Calculated lattice parameter a and lattice parameter b for crystals of space group Pmm2 that contain bromine

We calculated lattice parameter a and lattice parameter b for 8 crystals of space group Pmm2 that contain bromine with PBE+D3(BJ) in GPAW 26.7.0, and the results are collected in the table below.

| crystal | a (Å) | b (Å) |
|---|---|---|
| Ti2BrN2Cl | 3.300 | 3.9307 |
| ZrMoPBr | 3.274 | 3.4770 |
| Zr2BrN2Cl | 3.558 | 4.1038 |
| ZrTiBr2N2 | 3.477 | 4.0088 |
| SrPbAsBr | 4.277 | 5.1243 |
| In2BrClO2 | 3.606 | 4.0964 |
| Hf2As2IBr | 3.811 | 5.2820 |
| MgCdI2Br2 | 4.222 | 4.2280 |

Sorting by lattice parameter b mostly sorts by lattice parameter a as well: crystals with a larger lattice parameter b generally show a larger lattice parameter a. Zr2BrN2Cl goes against this: its lattice parameter b is larger than that of In2BrClO2 (4.1038 Å against 4.0964 Å), yet its lattice parameter a is smaller (3.558 Å against 3.606 Å). The lattice parameter b is largest for Hf2As2IBr, at 5.2820 Å, and smallest for ZrMoPBr, at 3.4770 Å. The 3 crystals that contain zirconium have a mean lattice parameter b of 3.8632 Å, against 4.5323 Å for the rest.